Maximum zone-centre phonon frequency without LO shift and Poisson's ratio for a set of crystals that contain arsenic

The values in the table come from PBEsol calculations in VASP and give the maximum zone-centre phonon frequency without LO shift and Poisson's ratio of 13 crystals that contain arsenic. These results say nothing about whether each crystal can actually be synthesised. Some exist only as computed structures.

```
crystal	structure	max. phonon at Γ, no LO shift (cm⁻¹)	Poisson's ratio
In2BAsP2	P3m1	696.8	0.3483
BaNaAs	P-6m2	237.1	0.3261
LiHgAs	half-Heusler	233.8	0.2921
GaIn2As3	I-4m2	238.4	0.2829
Al2SbAs	P-4m2	354.9	0.2717
Al5SbAs3P	Cm	416.9	0.2713
AlGaInAs3	Cm	347.4	0.2699
Ga4InSbAs4	R3m	256.3	0.2668
Ga3In2As2P3	R3m	360.9	0.2667
Ga4Sb2AsP	Cm	341.2	0.2465
RuAs2	Pnnm	305.6	0.2242
LiMgAs	half-Heusler	321.3	0.1963
B2SbAs	R3m	674.1	0.1719
```

The table shows no clear relation between the maximum zone-centre phonon frequency without LO shift and the Poisson's ratio. The Poisson's ratio is highest for In2BAsP2, at 0.3483, and lowest for B2SbAs, at 0.1719.